### Computed density and volume per atom for crystals that contain iridium

For 9 crystals that contain iridium, we calculated the density and volume per atom with LDA, using ABINIT 10.8.3. The results are collected in the table below. The mean atomic mass in the table is not a result of the calculations but follows directly from the formula.

```
crystal                mean atomic mass (u)  density (g/cm³)  volume per atom (Å³)
AgIr3 (P4/mmm)                          171             19.8                 14.36
TaNbIr6 (Fm-3m)                         178             20.6                 14.36
NiIr3 (P-6m2)                           159             20.2                 13.05
InIrAs (half-Heusler)                   127             11.1                 19.01
Al2Ir (P4/mmm)                           82              8.3                 16.45
Nb3Ir (Pm-3n)                           118             11.9                 16.39
Y4CuIr3 (Im-3m)                         124             10.9                 19.01
TaIr3 (Cu3Au type)                      189             21.9                 14.34
IrRu (P4/mmm)                           147             18.1                 13.46
```

Crystals with a higher density tend to have a smaller volume per atom, although the trend is not strict. Compared with IrRu, TaNbIr6 has a higher density (20.6 g/cm³ versus 18.1 g/cm³) but a volume per atom that is larger (14.36 Å³ versus 13.46 Å³), contrary to the general tendency. That TaNbIr6 is denser than IrRu with a larger volume per atom is a consequence of its heavier atoms. With mean atomic masses of 178 u and 147 u, respectively, the ratio of mass to volume per atom, which is the density, comes out higher for TaNbIr6. One more departure from the trend concerns TaIr3 and NiIr3, where the crystal with the higher density, TaIr3 at 21.9 g/cm³ against 20.2 g/cm³, does not have the expected volume per atom: its value of 14.34 Å³ is larger than the 13.05 Å³ found for NiIr3. The density of TaIr3 exceeds that of NiIr3 even though each atom in TaIr3 occupies more room. This is explained by the mean atomic mass of 189 u for TaIr3, compared with 159 u for NiIr3, since the density is the mean atomic mass over the volume per atom.